# Crystals of space group Cm: calculated maximum zone-centre phonon frequency without LO shift, longitudinal speed of sound, formation energy and bulk modulus

The table contains 7 crystals of space group Cm. For each crystal it shows the maximum zone-centre phonon frequency without LO shift, longitudinal speed of sound, formation energy and bulk modulus, calculated with PET-OMat-S in UPET.

```json
[
  {"crystal": "Al3Ga3Bi2SbAs3", "max. phonon at Γ, no LO shift (cm⁻¹)": 300.09, "longitudinal speed of sound (km/s)": 4.07, "formation energy (eV/atom)": -0.169, "bulk modulus (GPa)": 48.8},
  {"crystal": "AlIn2As2P", "max. phonon at Γ, no LO shift (cm⁻¹)": 395.88, "longitudinal speed of sound (km/s)": 4.63, "formation energy (eV/atom)": -0.323, "bulk modulus (GPa)": 57.0},
  {"crystal": "AlB3As2P2", "max. phonon at Γ, no LO shift (cm⁻¹)": 709.19, "longitudinal speed of sound (km/s)": 7.68, "formation energy (eV/atom)": -0.092, "bulk modulus (GPa)": 114.1},
  {"crystal": "YSc4Al2N7", "max. phonon at Γ, no LO shift (cm⁻¹)": 759.99, "longitudinal speed of sound (km/s)": 8.35, "formation energy (eV/atom)": -1.623, "bulk modulus (GPa)": 150.4},
  {"crystal": "Al5Ru3Mo3", "max. phonon at Γ, no LO shift (cm⁻¹)": 364.18, "longitudinal speed of sound (km/s)": 5.94, "formation energy (eV/atom)": -0.196, "bulk modulus (GPa)": 162.8},
  {"crystal": "Nb3Co6CuW3", "max. phonon at Γ, no LO shift (cm⁻¹)": 355.99, "longitudinal speed of sound (km/s)": 5.47, "formation energy (eV/atom)": -0.062, "bulk modulus (GPa)": 219.2},
  {"crystal": "MnCr2CoB2", "max. phonon at Γ, no LO shift (cm⁻¹)": 603.34, "longitudinal speed of sound (km/s)": 7.80, "formation energy (eV/atom)": -0.360, "bulk modulus (GPa)": 251.6}
]
```

Among these crystals, the maximum zone-centre phonon frequency without LO shift ranges from 300.09 cm⁻¹ for Al3Ga3Bi2SbAs3 to 759.99 cm⁻¹ for YSc4Al2N7. The table shows a tendency for the longitudinal speed of sound to increase with the maximum zone-centre phonon frequency without LO shift. Some crystals do not fit this tendency. The tendency does not hold for AlIn2As2P and Al5Ru3Mo3. For AlIn2As2P, the maximum zone-centre phonon frequency without LO shift is 395.88 cm⁻¹ and the longitudinal speed of sound is 4.63 km/s. For Al5Ru3Mo3, they are 364.18 cm⁻¹ and 5.94 km/s. So AlIn2As2P has the higher maximum zone-centre phonon frequency without LO shift but the lower longitudinal speed of sound.